Crystals that contain lithium and their mean nearest-neighbour distance and density

This table presents the mean nearest-neighbour distance and density of 10 crystals that contain lithium. The values were computed with PET-MAD-S 1.6 using UPET 0.3.1. The mean atomic mass given in the table is derived from the composition rather than from the calculations.

\begin{tabular}{lrrrr}
\hline
crystal & structure & mean atomic mass (u) & mean nearest-neighbour distance (Å) & density (g/cm³) \\
\hline
LiSbTe2 & R3m & 95.97 & 2.795 & 4.436 \\
LiCu2Sn & P6\_3/mmc & 63.19 & 2.492 & 7.006 \\
BaLiP & P-6m2 & 58.41 & 2.837 & 3.819 \\
Li2TaCo3O8 & R-3m & 35.69 & 1.915 & 6.160 \\
LiGe2N3 & Cmc2\_1 & 32.37 & 1.861 & 4.865 \\
Li4GeCS6 & Cm & 25.40 & 2.086 & 2.113 \\
LiGePO4 & I-4 & 24.93 & 1.707 & 3.057 \\
LiAlO2 & P4\_12\_12 & 16.48 & 1.801 & 2.634 \\
Li2BC2 & I4/mmm & 9.74 & 1.739 & 1.625 \\
Li8PH2N & I-4 & 8.54 & 1.989 & 1.175 \\
\hline
\end{tabular}

As a rule, those crystals whose mean nearest-neighbour distance is larger also have a mean atomic mass that is higher. Not every pair follows the trend. Li8PH2N, whose mean nearest-neighbour distance is larger than that of LiGePO4 (1.989 Å versus 1.707 Å), has a mean atomic mass of 8.54 u, which is lower than the 24.93 u found for LiGePO4.